Computed Young's modulus, elastic constant C12 and transverse speed of sound of selected crystals of space group P-43m

Here we collect calculated Young's modulus, elastic constant C12 and transverse speed of sound for 18 crystals of space group P-43m. The calculations used PET-MAD-S 1.6 and were run in UPET 0.3.1. Unlike the other columns, the mean atomic mass follows from the chemical formula and needs no calculation.

```
crystal      Young's modulus (GPa)  C12 (GPa)  transverse speed of sound (km/s)  mean atomic mass (u)
Al4PN3                      252.98      125.7                              5.83                    23
GaB3P4                      265.16       83.5                              5.69                    28
Si7C                        165.75       73.5                              5.16                    26
Al4P3N                      155.65       75.9                              4.94                    27
Si7Ge                       133.86       58.4                              4.45                    34
Mg4HfN4                     206.61       75.6                              4.20                    37
Si4Ge3C                     162.28       70.3                              4.08                    43
Si7Sn                       117.46       55.7                              3.95                    39
Ga3InN4                     235.21      139.2                              3.80                    48
YGa3N4                      171.34      130.9                              3.38                    44
SiGe7                        98.63       45.8                              2.83                    67
Ga4SbAs3                     94.19       41.6                              2.67                    78
Sn5C3                       105.78       69.2                              2.51                    79
Ga4Sb3P                      80.53       39.7                              2.48                    84
Ti4PdPt3Sn4                 146.79      100.1                              2.42                   113
Zn3CdTe4                     52.48       35.9                              1.88                   102
Mg3CdTe4                     31.17       31.6                              1.65                    87
Cs4SeS4                      19.54        8.7                              1.45                    82
```

The elastic constant C12 and the Young's modulus tend to go together in this table: a higher elastic constant C12 usually comes with a higher Young's modulus. The trend does not hold for YGa3N4 and GaB3P4. The elastic constant C12 is 130.9 GPa for YGa3N4 and 83.5 GPa for GaB3P4, while the Young's modulus is 171.34 GPa and 265.16 GPa respectively, so the Young's modulus of YGa3N4 is lower. The same kind of deviation appears when Ti4PdPt3Sn4 is compared with Si7C. The elastic constant C12 is higher for Ti4PdPt3Sn4 than for Si7C, at 100.1 GPa and 73.5 GPa respectively, whereas the Young's modulus is lower for Ti4PdPt3Sn4 than for Si7C, at 146.79 GPa against 165.75 GPa. The elastic constant C12 ranges from 8.7 GPa for Cs4SeS4 to 139.2 GPa for Ga3InN4. Averaged over the 5 crystals that contain nitrogen, the elastic constant C12 is 109.5 GPa. For the remaining crystals the mean is 54.9 GPa.